# Density, band gap and volume per atom of crystals that contain indium

What we had here were 11 crystals that contain indium, and for each of them we calculated the density, band gap and volume per atom with PBE+D3, using SIESTA. With PBE+D3, calculated band gaps usually come out smaller than the measured values.

```json
[
  {"crystal": "AlGaIn2O6", "structure": "R3", "density (g/cm³)": 6.39, "band gap (eV)": 1.851, "volume per atom (Å³)": 10.97},
  {"crystal": "AlInO3", "structure": "P6_3/mmc", "density (g/cm³)": 5.60, "band gap (eV)": 2.087, "volume per atom (Å³)": 11.25},
  {"crystal": "LuInO3", "structure": "P6_3/mmc", "density (g/cm³)": 7.90, "band gap (eV)": 1.685, "volume per atom (Å³)": 14.20},
  {"crystal": "Al2GaInP4", "structure": "P-42m", "density (g/cm³)": 3.41, "band gap (eV)": 1.460, "volume per atom (Å³)": 22.07},
  {"crystal": "Al2InAsP2", "structure": "I-4m2", "density (g/cm³)": 3.63, "band gap (eV)": 1.578, "volume per atom (Å³)": 23.31},
  {"crystal": "Al3InAs2P2", "structure": "R3m", "density (g/cm³)": 3.60, "band gap (eV)": 1.457, "volume per atom (Å³)": 23.48},
  {"crystal": "AlGa3In2As6", "structure": "P31m", "density (g/cm³)": 4.96, "band gap (eV)": 0.000, "volume per atom (Å³)": 25.51},
  {"crystal": "GaInSe2", "structure": "P-6m2", "density (g/cm³)": 5.11, "band gap (eV)": 0.297, "volume per atom (Å³)": 27.84},
  {"crystal": "In3As2P", "structure": "P3m1", "density (g/cm³)": 5.15, "band gap (eV)": 0.000, "volume per atom (Å³)": 28.21},
  {"crystal": "Ga3InSb4", "structure": "Amm2", "density (g/cm³)": 5.38, "band gap (eV)": 0.000, "volume per atom (Å³)": 31.27},
  {"crystal": "Al2GaIn2Sb5", "structure": "R3m", "density (g/cm³)": 4.95, "band gap (eV)": 0.000, "volume per atom (Å³)": 32.31}
]
```

- On the whole, band gap and volume per atom pulled in opposite directions here. Where the band gap was larger, the volume per atom was mostly smaller.
- Take AlInO3 and AlGaIn2O6. AlInO3 had a larger band gap (2.087 eV vs. 1.851 eV) but a larger volume per atom (11.25 Å³ vs. 10.97 Å³), which went against the trend.
- Averaged over the 3 crystals that contain oxygen, the band gap came to 1.874 eV, and over the rest to 0.599 eV.